Crystals of 5 elements: longitudinal speed of sound, density and transverse speed of sound

This table holds calculated longitudinal speed of sound, density and transverse speed of sound for 18 crystals of 5 elements. The method was PET-MAD-S 1.6, and the program was UPET.

```json
[
  {"crystal": "Cd2Hg2TeSeS2", "structure": "Pm", "longitudinal speed of sound (km/s)": 3.2, "density (g/cm³)": 6.437, "transverse speed of sound (km/s)": 1.450},
  {"crystal": "Li2SeC2SN2", "structure": "Pm", "longitudinal speed of sound (km/s)": 3.7, "density (g/cm³)": 1.677, "transverse speed of sound (km/s)": 1.781},
  {"crystal": "Li2ZnGeTe2Se2", "structure": "P1", "longitudinal speed of sound (km/s)": 3.4, "density (g/cm³)": 4.430, "transverse speed of sound (km/s)": 1.841},
  {"crystal": "Cu2HgSiSeS3", "structure": "Cm", "longitudinal speed of sound (km/s)": 4.4, "density (g/cm³)": 5.511, "transverse speed of sound (km/s)": 2.202},
  {"crystal": "AlGa6InSb6As2", "structure": "Imm2", "longitudinal speed of sound (km/s)": 4.1, "density (g/cm³)": 5.294, "transverse speed of sound (km/s)": 2.303},
  {"crystal": "Mg2Zn2TeSeS2", "structure": "P1", "longitudinal speed of sound (km/s)": 4.6, "density (g/cm³)": 3.859, "transverse speed of sound (km/s)": 2.360},
  {"crystal": "AlIn3SbAsP2", "structure": "Ima2", "longitudinal speed of sound (km/s)": 4.4, "density (g/cm³)": 4.812, "transverse speed of sound (km/s)": 2.389},
  {"crystal": "Al2GaInSb2As2", "structure": "Pmm2", "longitudinal speed of sound (km/s)": 4.4, "density (g/cm³)": 4.807, "transverse speed of sound (km/s)": 2.481},
  {"crystal": "Ga2InSbAsP", "structure": "Pmn2_1", "longitudinal speed of sound (km/s)": 4.4, "density (g/cm³)": 5.241, "transverse speed of sound (km/s)": 2.500},
  {"crystal": "Al2In4SbAs3P2", "structure": "P1", "longitudinal speed of sound (km/s)": 4.6, "density (g/cm³)": 4.815, "transverse speed of sound (km/s)": 2.500},
  {"crystal": "Al5Ga2InSb2As6", "structure": "Pm", "longitudinal speed of sound (km/s)": 4.9, "density (g/cm³)": 4.482, "transverse speed of sound (km/s)": 2.777},
  {"crystal": "Li2LaYCu4P4", "structure": "P-3m1", "longitudinal speed of sound (km/s)": 5.3, "density (g/cm³)": 5.510, "transverse speed of sound (km/s)": 3.023},
  {"crystal": "Al5In2SbAsP5", "structure": "Cm", "longitudinal speed of sound (km/s)": 5.7, "density (g/cm³)": 3.634, "transverse speed of sound (km/s)": 3.206},
  {"crystal": "Si6Ge4SnPbC4", "structure": "Pm", "longitudinal speed of sound (km/s)": 5.8, "density (g/cm³)": 5.157, "transverse speed of sound (km/s)": 3.274},
  {"crystal": "Ta4WMoC2N4", "structure": "Cm", "longitudinal speed of sound (km/s)": 6.1, "density (g/cm³)": 13.190, "transverse speed of sound (km/s)": 3.348},
  {"crystal": "ZrHf3NbC3N2", "structure": "Imm2", "longitudinal speed of sound (km/s)": 6.4, "density (g/cm³)": 10.803, "transverse speed of sound (km/s)": 3.853},
  {"crystal": "TaNbW2Si6Ge2", "structure": "Pc", "longitudinal speed of sound (km/s)": 6.3, "density (g/cm³)": 9.249, "transverse speed of sound (km/s)": 3.988},
  {"crystal": "Hf2TiTaNbC5", "structure": "Imm2", "longitudinal speed of sound (km/s)": 6.7, "density (g/cm³)": 10.713, "transverse speed of sound (km/s)": 4.026}
]
```

Hf2TiTaNbC5 has the highest transverse speed of sound in the table, 4.026 km/s. The lowest belongs to Cd2Hg2TeSeS2, with 1.450 km/s. Where the longitudinal speed of sound is higher, the transverse speed of sound is mostly higher too. Mg2Zn2TeSeS2 and Ga2InSbAsP go against this tendency. The longitudinal speed of sound of Mg2Zn2TeSeS2 is 4.6 km/s and that of Ga2InSbAsP is 4.4 km/s, but the transverse speed of sound of Mg2Zn2TeSeS2, 2.360 km/s, is lower than that of Ga2InSbAsP, 2.500 km/s. Averaged over the 3 crystals that contain niobium, the transverse speed of sound is 3.956 km/s, against 2.496 km/s for the rest.